Crystals that contain bromine: calculated band gap, formation energy and mean nearest-neighbour distance

The table lists the band gap, formation energy and mean nearest-neighbour distance of 9 crystals that contain bromine, calculated with r2SCAN in VASP.

```
crystal        structure  band gap (eV)  formation energy (eV/atom)  mean nearest-neighbour distance (Å)
CsCdIBr2          P4/mmm            0.9                     -1.4671                               3.0606
CsSrBr3             Pnma            5.1                     -2.4002                               3.1548
CsMgBr3             R-3m            4.5                     -2.0034                               2.9036
Pd2Sb2PBr           P2_1            0.0                     -0.3254                               2.5611
KLi3Br4            Pm-3m            5.0                     -1.7750                               2.9499
Cs2NaLaBr4Cl2     I4/mmm            4.8                     -2.3161                               3.0433
CsLuBr2Cl2           R3m            4.8                     -2.2146                               2.8696
Mg2FeBr6           Fm-3m            0.0                     -0.7478                               2.7139
Cs2V2I3Br3         P-3m1            1.5                     -1.5619                               2.9906
```

- Values of the formation energy lie between -2.4002 eV/atom, for CsSrBr3, and -0.3254 eV/atom, for Pd2Sb2PBr.
- A higher formation energy is, in most cases, accompanied by a smaller band gap.
- Compared with Cs2NaLaBr4Cl2, KLi3Br4 has a higher formation energy (-1.7750 eV/atom against -2.3161 eV/atom) but a larger band gap (5.0 eV against 4.8 eV), contrary to the trend.